Calculated density and effective electron mass of crystals of four elements

Listed below are the density and effective electron mass of 8 crystals of four elements, as calculated using LDA and the VASP code.

| crystal | structure | density (g/cm³) | electron mass (mₑ) |
|---|---|---|---|
| Hf2WMoO10 | Pm | 7.64 | 0.875 |
| Rb2CaCdCl6 | P4/mmm | 3.25 | 0.409 |
| Al5SbAs2P2 | Imm2 | 3.43 | 0.342 |
| ScAlBi2O6 | P-6m2 | 7.27 | 0.287 |
| ScCdS2Cl | P2/m | 4.02 | 0.264 |
| BaCaSn2O6 | Fm-3m | 6.40 | 0.207 |
| Mg2ZnCd3O6 | Cm | 5.62 | 0.157 |
| Al2In2SbAs3 | Pm | 4.99 | 0.041 |

No clear relation between the effective electron mass and the density is apparent in these data.

It should be kept in mind that not all of these crystals are necessarily synthesisable. The calculations do not address this, and some of the structures are purely hypothetical.